Calculated surface energy and mean nearest-neighbour distance for films with (101) faces

This table records the surface energy and mean nearest-neighbour distance obtained for 9 films with (101) faces. All values were calculated with PET-OMAD-S in UPET.

```
crystal,crystal structure,film,surface energy (J/m²),mean nearest-neighbour distance (Å)
PdPb2(101),I4/mcm,4.4 Å,0.6,2.78
CuO(101),P4_2/mmc,5.1 Å,0.6,1.83
BaRh2As2(101),I4/mmm,11.5 Å,0.9,2.58
NiO(101),P4_2/mmc,4.9 Å,1.1,1.80
Al2Cu(101),I4/mcm,5.7 Å,1.2,2.47
GeO2(101),rutile,9.7 Å,1.6,1.82
WSi2(101),I4/mmm,8.9 Å,2.4,2.55
Ta2Be(101),I4/mcm,9.4 Å,3.0,2.44
V4W3(101),I4/mmm,9.1 Å,3.4,2.54
```

Al2Cu(101) and Ta2Be(101) had nearly the same mean nearest-neighbour distance (2.47 Å and 2.44 Å), but their surface energy differed clearly (1.2 J/m² against 3.0 J/m²). Comparing mean nearest-neighbour distance with surface energy for these crystals gave no clear tendency in either direction.